We used MACE 0.3.16 with MACE-MPA-0 to calculate the change in volume per atom, distance to the site's neighbours and substitution energy of 13 yttrium-doped crystals. The table shows the values.

| crystal | crystal structure | defect | change in volume (%) | mean distance to neighbours (Å) | substitution energy (eV) |
|---|---|---|---|---|---|
| HfC | rock salt | Y-doped, cell of 32 atoms | 1.7 | 2.4118 | 2.291 |
| Hf2SiSnO8 | I-4m2 | Y-doped, cell of 24 atoms | 4.0 | 2.1958 | 2.137 |
| ZrHf3O8 | Pmm2 | Y-doped, cell of 24 atoms | 4.1 | 2.2679 | 2.108 |
| SrTiO3 | I4/mcm | Y-doped, cell of 40 atoms | 3.8 | 2.1800 | 1.940 |
| Sc3Al2N5 | C2/m | Y-doped, cell of 30 atoms | 2.0 | 2.3055 | 1.241 |
| Hf2Si3C5 | P3m1 | Y-doped, cell of 40 atoms | 1.0 | 2.3094 | 1.226 |
| Hf3Al2W3C4 | P3m1 | Y-doped, cell of 48 atoms | 0.7 | 2.3815 | 1.173 |
| NbN | WC type | Y-doped, cell of 36 atoms | 1.6 | 2.3256 | 0.775 |
| Zr3Sn | Pm-3n | Y-doped, cell of 32 atoms | 0.9 | 3.2889 | 0.424 |
| MgZn2O3 | Cm | Y-doped, cell of 36 atoms | 3.2 | 2.1677 | -0.693 |
| SrHfP2 | R-3m | Y-doped, cell of 28 atoms | -1.7 | 2.9026 | -0.728 |
| BaTiO3 | P4mm | Y-doped, cell of 40 atoms | -0.6 | 2.8037 | -1.079 |
| Sr2ZnN2 | I4/mmm | Y-doped, cell of 25 atoms | -2.5 | 2.4542 | -1.362 |

Where the change in volume per atom is larger, the substitution energy is usually higher too. Compare Y-doped MgZn2O3 and Y-doped Hf2Si3C5. The change in volume per atom is 3.2 % for Y-doped MgZn2O3 and 1.0 % for Y-doped Hf2Si3C5. The substitution energy of Y-doped MgZn2O3, -0.693 eV, is nevertheless lower than that of Y-doped Hf2Si3C5, 1.226 eV.

Defect energies are given for neutral defects, with atoms exchanged with the pure elements.